### Mean nearest-neighbour distance, band gap and ionisation energy of films that contain chlorine

Listed here are 9 films that contain chlorine together with their mean nearest-neighbour distance, band gap and ionisation energy, each obtained from an LDA calculation in SIESTA 5.4.2.

| crystal | crystal structure | film | mean nearest-neighbour distance (Å) | band gap (eV) | ionisation energy (eV) |
|---|---|---|---|---|---|
| CsCl(110) | – | 14 Å, Cl at the surface | 3.377 | 4.897 | 5.3 |
| AgCl(001) | – | 8 Å, Ag at the surface | 2.659 | 1.126 | 5.5 |
| Ba2Ca3Cl10(001) | – | 10 Å, Ba at the surface | 2.709 | 4.627 | 5.3 |
| Ba2PCl(11-20) | R-3m | 4.6 Å | 2.944 | 1.870 | 2.8 |
| K2BrCl(10-10) | R-3m | 7.6 Å | 2.942 | 2.818 | 4.9 |
| K2SCl2O5(010) | – | 11 Å, S at the surface | 1.788 | 3.321 | 6.3 |
| KClO3(010) | – | 11 Å, O at the surface | 1.741 | 4.721 | 6.8 |
| CaCl2(001) | – | 10 Å, Ca at the surface | 2.632 | 4.950 | 6.7 |
| Na3Ag2Cl5(001) | – | 14 Å, Ag at the surface | 2.665 | 1.755 | 6.0 |

Of all entries, Ba2PCl(11-20) has the lowest ionisation energy at 2.8 eV, and KClO3(010) the highest at 6.8 eV. Where the ionisation energy is higher, the mean nearest-neighbour distance is mostly smaller. Not every pair follows the pattern. For CsCl(110) and K2BrCl(10-10), the ionisation energies are 5.3 eV and 4.9 eV, so CsCl(110) has the higher ionisation energy, yet the mean nearest-neighbour distances are 3.377 Å and 2.942 Å, and the mean nearest-neighbour distance of CsCl(110) is the larger one. Although their ionisation energies are close (6.8 eV for KClO3(010), 6.7 eV for CaCl2(001)), the mean nearest-neighbour distances of KClO3(010) and CaCl2(001) differ clearly: 1.741 Å against 2.632 Å.